The following table covers 12 crystals that contain calcium and gives their densities of states near the Fermi level as calculated with r2SCAN in VASP 6.6.1. Before these runs, PBE relaxes each crystal structure. The formula alone sets the mean atomic mass, so this column is not a calculated result.

| crystal | structure | DOS within 0.2 eV of the Fermi level (states/eV per atom) | mean atomic mass (u) |
|---|---|---|---|
| CaBiI | Fmmm | 0.24 | 125.32 |
| Ca2NbBiO6 | P4/mmm | 0.13 | 47.80 |
| Ca2TiMoO6 | Fm-3m | 0.33 | 32.00 |
| Ba3Ca2Bi3 | P-4m2 | 0.59 | 139.89 |
| CaLaAl8 | Cmmm | 0.42 | 39.48 |
| BaCaHg2O4 | P4/mmm | 0.13 | 80.32 |
| Ca2GaAuO4 | P4/mmm | 0.14 | 51.36 |
| CaLaTa2O6 | Fm-3m | 0.33 | 63.69 |
| SrCaDySbO6 | F-43m | 0.66 | 50.80 |
| CaRu2PbO6 | I-42m | 0.32 | 54.54 |
| BaCaCd2O4 | P4/mmm | 0.07 | 58.28 |
| BaCaTa2O6 | I-42m | 0.25 | 63.53 |

These results do not tie the mean atomic mass to the density of states near the Fermi level in any consistent way. SrCaDySbO6 has the highest density of states near the Fermi level in the table, at 0.66 states/eV per atom, and BaCaCd2O4 the lowest, at 0.07 states/eV per atom.